Below are 13 films that contain manganese. For each one, the table shows the maximum atomic spin moment and surface energy that come out of our PBEsol calculations in GPAW.

| crystal | crystal structure | film | max. spin moment of an atom (μB) | surface energy (J/m²) |
|---|---|---|---|---|
| MnCoF4(100) | Cmmm | 10.1 Å | 4.5 | 0.47 |
| Na2MnCl4(010) | Pbam | 17.6 Å | 4.3 | 0.26 |
| MnWO4(001) | P2/c | 10.0 Å | 4.3 | 1.07 |
| MnO(001) | rock salt | 4.3 Å | 4.2 | 0.57 |
| RbMnTe2(100) | I-4m2 | 4.3 Å | 3.7 | 0.36 |
| MnTe(11-20) | NiAs type | 8.3 Å | 3.6 | 0.62 |
| SrMnCuAs2(100) | I-4m2 | 4.0 Å | 3.5 | 0.86 |
| YMnO3(100) | Pnma | 11.2 Å | 3.5 | 1.10 |
| MnSb(11-20) | NiAs type | 8.0 Å | 3.3 | 1.17 |
| CsMn2P2(101) | I4/mmm | 3.6 Å | 2.8 | 1.03 |
| CaMnSi(100) | P4/nmm | 9.7 Å | 2.3 | 1.41 |
| MnW(010) | Cmm2 | 4.2 Å | 2.3 | 3.19 |
| MnAlGe(001) | P4/nmm | 5.8 Å | 2.1 | 1.43 |

If we scan the maximum atomic spin moment column, MnCoF4(100) comes out on top and MnAlGe(001) ends up at the bottom. Surface energy and maximum atomic spin moment tend to pull in opposite directions here: a higher surface energy usually comes with a smaller maximum atomic spin moment. Compare MnWO4(001) with MnTe(11-20). With 1.07 J/m² against 0.62 J/m², MnWO4(001) has the higher surface energy, yet its maximum atomic spin moment of 4.3 μB comes out larger than the 3.6 μB we find for MnTe(11-20). Averaging the maximum atomic spin moment over the 3 crystals that contain oxygen gives 4.0 μB. Over the remaining crystals it gives 3.2 μB.